Band gap and effective hole mass, crystals that contain zinc

The band gap and effective hole mass of 11 crystals that contain zinc were calculated with r2SCAN+rVV10, using VASP, and are given in the table. Before these runs, each structure was relaxed with r2SCAN. Mean atomic mass is not a calculated result. It follows from the formula.

\begin{tabular}{lrrrr}
\hline
crystal & structure & band gap (eV) & hole mass (mₑ) & mean atomic mass (u) \\
\hline
Mg3Zn3Cd2O8 & Cm & 1.00 & 1.0 & 39 \\
Mg2ZnCd5O8 & Cm & 0.85 & 0.6 & 50 \\
MgZnCd2O4 & Cmc2\_1 & 0.96 & 0.6 & 47 \\
ZnIn2S4 & I-4 & 2.05 & 0.5 & 60 \\
TiZnN2 & P3m1 & 1.36 & 0.4 & 35 \\
ZnGa4CdSe8 & C2 & 1.89 & 0.4 & 78 \\
Zn3Cd2SeS4 & R3m & 1.69 & 0.4 & 63 \\
Zn3Te2Se & P3m1 & 1.13 & 0.3 & 88 \\
Zn3Cd3Te5Se & P3m1 & 0.72 & 0.3 & 104 \\
ZnGaInTe4 & I-4 & 1.37 & 0.2 & 109 \\
ZnCd2HgTe4 & P3m1 & 0.63 & 0.2 & 125 \\
\hline
\end{tabular}

Band gap spans from 0.63 eV for ZnCd2HgTe4 to 2.05 eV for ZnIn2S4. Sorting by mean atomic mass gives no clear trend in band gap. Crystals that contain tellurium (4 of them) average 0.96 eV in band gap. The others average 1.40 eV.